## Net spin moment per atom and formation energy of crystals that contain selenium

Recorded below are the net spin moment per atom and formation energy of 11 crystals that contain selenium. Every value was calculated with PBEsol using the unnamed plane-wave code.

| crystal | net moment per atom (μB) | formation energy (eV/atom) |
|---|---|---|
| Ba2CoCu2SeSO2 (Cmmm) | 0.225 | -1.341 |
| FeCu2GeSe4 (I-42m) | 0.000 | -0.188 |
| Fe4Se3F5 (Cmcm) | 1.220 | -1.048 |
| Hf2TiSe6 (Immm) | 0.065 | -0.885 |
| LiAlFe4Se8 (F-43m) | 0.286 | -0.407 |
| BaFe2Se3 (Pnma) | 0.933 | -0.795 |
| Sr2Fe2Se2OF2 (I4/mmm) | 0.857 | -2.001 |
| MnPtSe2 (Pmma) | 0.805 | -0.130 |
| FeAg2GeSe4 (Pmn2_1) | 0.494 | -0.121 |
| Ba2Fe2Se2Cl2O (I4/mmm) | 0.887 | -1.411 |
| Ba2TiMnSe6 (P-3m1) | 0.279 | -1.319 |

The formation energy ranges from -2.001 eV/atom for Sr2Fe2Se2OF2 to -0.121 eV/atom for FeAg2GeSe4. Ordering the crystals by net spin moment per atom does not bring the formation energy into any recognisable order. Averaged over the 3 crystals that contain oxygen, the formation energy is -1.584 eV/atom, against -0.612 eV/atom for the others.